# Computed mean nearest-neighbour distance, density and band gap across crystals that contain calcium

The table lists mean nearest-neighbour distance, density and band gap for 9 crystals that contain calcium. All values were obtained from PBEsol calculations in VASP. Band gaps calculated with PBEsol are usually smaller than measured ones. Calculations of this kind do not show whether all of these crystals can be made, and some exist only on paper.

```
crystal,mean nearest-neighbour distance (Å),density (g/cm³),band gap (eV)
CaRh2 (cubic Laves),2.784,7.915,0.000
Ca2Zn5Ni5 (P-3m1),2.525,6.598,0.000
Ca2TiTaO6 (P4/mmm),2.089,5.555,0.000
Ca2ZrGeO6 (Amm2),1.964,4.431,2.870
CaMnO2 (Pmmm),2.246,4.355,0.000
CaAl2Ga2 (Imm2),2.674,3.872,0.000
CaCoSi2O6 (C2/c),1.737,3.824,0.000
SrCaC2O6 (R-3),1.522,3.122,4.940
Cs2CaCl4 (I4/mmm),2.880,3.075,5.128
```

The largest mean nearest-neighbour distance in the table belongs to Cs2CaCl4 (2.880 Å), the smallest to SrCaC2O6 (1.522 Å). No clear relation between mean nearest-neighbour distance and density is apparent in this table.